Calculations with r2SCAN in GPAW gave the formation energy, volume per atom and density of states near the Fermi level of 12 crystals that contain niobium, which are listed here. Unlike the other columns, the mean atomic mass follows directly from the formula.

```
crystal           structure  mean atomic mass (u)  formation energy (eV/atom)  volume per atom (Å³)  DOS within 0.2 eV of the Fermi level (states/eV per atom)
Ta3Nb3Zn4              Amm2                 108.3                        0.04                  16.4                                                      0.817
TaNbAs2                R-3m                 105.9                       -0.20                  18.1                                                      0.842
CsNbS3     cubic perovskite                  64.4                       -1.17                  23.9                                                      0.372
NbV2CN2                  Pm                  39.1                       -0.87                  10.3                                                      0.224
TiNb2CN2               P3m1                  45.6                       -1.19                  10.5                                                      0.446
NbRe2Mo                C2/m                 140.3                       -0.07                  15.7                                                      0.686
NbMo              CsCl type                  94.4                       -0.13                  16.7                                                      0.571
NbWSi4                 Amm2                  64.8                       -0.11                  14.3                                                      0.527
Ta2Nb4C3              P-3m1                  85.5                       -0.66                  14.0                                                      0.250
HfNbIr6               Fm-3m                 178.1                       -0.77                  15.1                                                      0.489
NbV3C4                 Cmmm                  36.7                       -0.56                   9.6                                                      0.475
TiTaNb2N4              P3m1                  58.8                       -1.40                  10.6                                                      0.332
```

Where the volume per atom is larger, the mean atomic mass is usually higher as well. CsNbS3 and HfNbIr6 run against this tendency: CsNbS3 has the larger volume per atom (23.9 Å³ against 15.1 Å³), yet its mean atomic mass is lower (64.4 u against 178.1 u). The results do not indicate which of these crystals can actually be made. Some of them have so far only been proposed on paper.